# Mean nearest-neighbour distance, density and formation energy of crystals of space group P4mm

For 12 crystals of space group P4mm, the table gives mean nearest-neighbour distance, density and formation energy. The values come from PBEsol calculations that I run in VASP. The mean atomic mass is not a calculated result. It follows from the formula alone.

\begin{tabular}{lrrrr}
\hline
crystal & mean nearest-neighbour distance (Å) & density (g/cm³) & mean atomic mass (u) & formation energy (eV/atom) \\
\hline
CaSc2Sn2 & 2.8779 & 3.59 & 73 & -0.29 \\
Mg3Ag13 & 2.8612 & 9.09 & 92 & -0.13 \\
TaNbW2 & 2.7590 & 16.13 & 160 & -0.07 \\
Al9AgIrRu & 2.7032 & 6.00 & 54 & -0.25 \\
ZnAlCd & 2.6791 & 6.23 & 68 & 0.10 \\
Ti2W2SiGe & 2.5690 & 9.99 & 94 & -0.40 \\
TiGaNiRu & 2.5464 & 8.76 & 69 & -0.56 \\
Ga4NiCu4Pt & 2.5262 & 9.97 & 79 & -0.15 \\
Fe2Co2NiPt & 2.4817 & 11.53 & 81 & 0.00 \\
BaSrTi2O6 & 2.0859 & 5.63 & 42 & -3.25 \\
PbTiO3 & 1.9992 & 8.00 & 61 & -2.42 \\
AlBiO3 & 1.9327 & 8.08 & 57 & -2.20 \\
\hline
\end{tabular}

CaSc2Sn2 has the lowest density, 3.59 g/cm³, and TaNbW2 the highest, 16.13 g/cm³. I see a tendency for the density to be higher in crystals whose mean atomic mass is higher. Compare CaSc2Sn2 with AlBiO3. The mean atomic mass is 73 u for CaSc2Sn2 and 57 u for AlBiO3. The density is 3.59 g/cm³ and 8.08 g/cm³. So CaSc2Sn2 has the higher mean atomic mass and yet the lower density. The atoms of CaSc2Sn2 are heavier, yet it is less dense than AlBiO3. The reason is that they take up more room, 33.994 Å³ per atom against 11.676 Å³, and density is the mean atomic mass divided by the volume per atom.